**Survey of ionisation energy and electron affinity across films that contain germanium**

The following 15 films that contain germanium were calculated with r2SCAN. The program was the unnamed code. The table shows their ionisation energy and electron affinity.

```json
[
  {"crystal": "GeO2(10-11)", "crystal structure": "P3_121", "film": "13.8 Å", "ionisation energy (eV)": 7.9, "electron affinity (eV)": 6.789},
  {"crystal": "HfGeO4(101)", "crystal structure": "I4_1/a", "film": "13.2 Å", "ionisation energy (eV)": 6.5, "electron affinity (eV)": 2.330},
  {"crystal": "BaLi2GeS4(100)", "crystal structure": "I-42m", "film": "16.7 Å", "ionisation energy (eV)": 6.4, "electron affinity (eV)": 3.829},
  {"crystal": "Li2GeO3(100)", "crystal structure": "Cmc2_1", "film": "4.8 Å", "ionisation energy (eV)": 6.3, "electron affinity (eV)": 1.880},
  {"crystal": "Ge3Cl(111)", "crystal structure": "–", "film": "10 Å, H-capped, Cl at the surface", "ionisation energy (eV)": 6.1, "electron affinity (eV)": 5.473},
  {"crystal": "SrCoGe2O6(001)", "crystal structure": "C2/c", "film": "5.3 Å", "ionisation energy (eV)": 5.1, "electron affinity (eV)": 3.634},
  {"crystal": "Si2Ge3Sn(11-20)", "crystal structure": "P3m1", "film": "4.1 Å, H-capped", "ionisation energy (eV)": 5.1, "electron affinity (eV)": 2.823},
  {"crystal": "SiGe2Sn(100)", "crystal structure": "Pmn2_1", "film": "4.1 Å, H-capped", "ionisation energy (eV)": 5.1, "electron affinity (eV)": 2.915},
  {"crystal": "MgGeN2(11-20)", "crystal structure": "P3m1", "film": "9.6 Å", "ionisation energy (eV)": 5.0, "electron affinity (eV)": 3.776},
  {"crystal": "ThGeTe(100)", "crystal structure": "I4/mmm", "film": "4.2 Å", "ionisation energy (eV)": 4.9, "electron affinity (eV)": 4.926},
  {"crystal": "Cu2GeSe2S(100)", "crystal structure": "Cmc2_1", "film": "11.5 Å", "ionisation energy (eV)": 4.9, "electron affinity (eV)": 4.246},
  {"crystal": "Cu2GeS3(010)", "crystal structure": "Imm2", "film": "22.1 Å", "ionisation energy (eV)": 4.8, "electron affinity (eV)": 4.773},
  {"crystal": "Ge2BiSbTe5(010)", "crystal structure": "Cm", "film": "12.1 Å", "ionisation energy (eV)": 4.7, "electron affinity (eV)": 3.964},
  {"crystal": "GeSn(10-10)", "crystal structure": "P-3m1", "film": "7.4 Å, H-capped", "ionisation energy (eV)": 4.3, "electron affinity (eV)": 4.209},
  {"crystal": "Mg2Ge(110)", "crystal structure": "antifluorite", "film": "6.7 Å", "ionisation energy (eV)": 4.1, "electron affinity (eV)": 4.030}
]
```

The ionisation energy spans a range from 4.1 eV for Mg2Ge(110) to 7.9 eV for GeO2(10-11). For these crystals, the electron affinity and the ionisation energy appear to be unrelated. On average, the ionisation energy is 6.5 eV for the 4 crystals that contain oxygen, and 5.0 eV for the rest.